### Calculated minimum direct gaps of crystals that contain oxygen

This memo collects calculated minimum direct gaps for 10 crystals that contain oxygen. The calculations were run with G0W0@PBE in ABINIT. All calculations used structures that had been relaxed beforehand with PBE. The mean atomic mass column follows from the chemical formula and does not depend on the calculations.

```
crystal                    minimum direct gap (eV)  mean atomic mass (u)
HfPbO4 (Cmmm)                                1.730                  74.9
NaTaO3 (cubic perovskite)                    4.502                  50.4
MgTiO3 (P4mm)                                5.041                  24.0
SnO2 (P4_2/mnm)                              1.852                  50.2
HfTiO4 (P-4m2)                               3.928                  48.4
HfO2 (P4_2/mnm)                              5.690                  70.2
HfSiO4 (Cmmm)                                3.738                  45.1
YNbO4 (Cmmm)                                 3.643                  41.0
SrZrO3 (R3m)                                 5.440                  45.4
NbGaO4 (Cmmm)                                2.769                  37.8
```

The minimum direct gap ranges from 1.730 eV for HfPbO4 to 5.690 eV for HfO2. The mean atomic mass does not follow the minimum direct gap in any clear way across this set.